Below are 10 films that contain antimony with their surface energy and mean nearest-neighbour distance. Each value was calculated in UPET 0.3.1 with PET-OMat-S.

<table>
<tr><th>crystal</th><th>crystal structure</th><th>film</th><th>surface energy (J/m²)</th><th>mean nearest-neighbour distance (Å)</th></tr>
<tr><td>Al2Ni3Sb2(010)</td><td>Cm</td><td>9.8 Å</td><td>1.11</td><td>2.47</td></tr>
<tr><td>In2Ni3Sb2(001)</td><td>C2/m</td><td>14.9 Å</td><td>0.60</td><td>2.55</td></tr>
<tr><td>Al4GaSb5(100)</td><td>Imm2</td><td>6.5 Å</td><td>0.54</td><td>2.69</td></tr>
<tr><td>Li3Sb(110)</td><td>Fm-3m</td><td>4.6 Å</td><td>0.48</td><td>2.66</td></tr>
<tr><td>AlGaInSb3(11-20)</td><td>P3m1</td><td>8.9 Å</td><td>0.41</td><td>2.71</td></tr>
<tr><td>AlGaIn3Sb5(11-20)</td><td>R3m</td><td>9.0 Å</td><td>0.37</td><td>2.77</td></tr>
<tr><td>Ba3SbN(11-20)</td><td>P6_3/mmc</td><td>11.4 Å</td><td>0.34</td><td>2.88</td></tr>
<tr><td>MgSb2(010)</td><td>P2_1/m</td><td>4.0 Å</td><td>0.31</td><td>2.81</td></tr>
<tr><td>ZnSb(001)</td><td>Pbca</td><td>8.1 Å</td><td>0.24</td><td>2.64</td></tr>
<tr><td>BiSb3Te5Se(010)</td><td>Cm</td><td>8.5 Å</td><td>0.20</td><td>2.79</td></tr>
</table>

In most cases, the surface energy is lower where the mean nearest-neighbour distance is larger. This is a tendency, not a rule. Compare AlGaInSb3(11-20) and ZnSb(001). AlGaInSb3(11-20) has the larger mean nearest-neighbour distance, 2.71 Å against 2.64 Å. But its surface energy is higher, 0.41 J/m² against 0.24 J/m². Ba3SbN(11-20) and BiSb3Te5Se(010) also break the trend. Mean nearest-neighbour distance: 2.88 Å for Ba3SbN(11-20), 2.79 Å for BiSb3Te5Se(010). Surface energy: 0.34 J/m² for Ba3SbN(11-20), 0.20 J/m² for BiSb3Te5Se(010). So Ba3SbN(11-20) has the larger mean nearest-neighbour distance but the higher surface energy. Among these crystals, the mean nearest-neighbour distance of Ba3SbN(11-20) is largest, at 2.88 Å. The mean nearest-neighbour distance of Al2Ni3Sb2(010) is smallest, at 2.47 Å.